The band gaps of 10 crystals that contain potassium are shown below. They were computed with ABINIT 10.8.3 at the WC level. Structure relaxation was done earlier, with PBEsol. The mean atomic mass depends only on the formula. The calculations do not affect it.

| crystal | structure | mean atomic mass (u) | band gap (eV) |
|---|---|---|---|
| RbKGeF6 | P3m1 | 34.6 | 6.066 |
| K2GeF6 | P-3m1 | 29.4 | 6.066 |
| KCNO | R3m | 20.3 | 4.623 |
| K2MgH4 | I4/mmm | 15.2 | 3.399 |
| K3TaO8 | I-42m | 35.5 | 3.212 |
| K2ScTlBr6 | Fm-3m | 80.7 | 2.724 |
| KLaTe2 | R-3m | 108.3 | 1.515 |
| K2Sn2O3 | R-3m | 51.9 | 0.980 |
| RbKSn2O3 | R-3m | 58.6 | 0.914 |
| KTi2PC | P4mm | 35.6 | 0.000 |

The table shows a tendency. The larger the band gap, the lower the mean atomic mass, in most cases. K2ScTlBr6 goes against this tendency when set beside KTi2PC. Its band gap is larger (2.724 eV against 0.000 eV). Its mean atomic mass is higher (80.7 u against 35.6 u).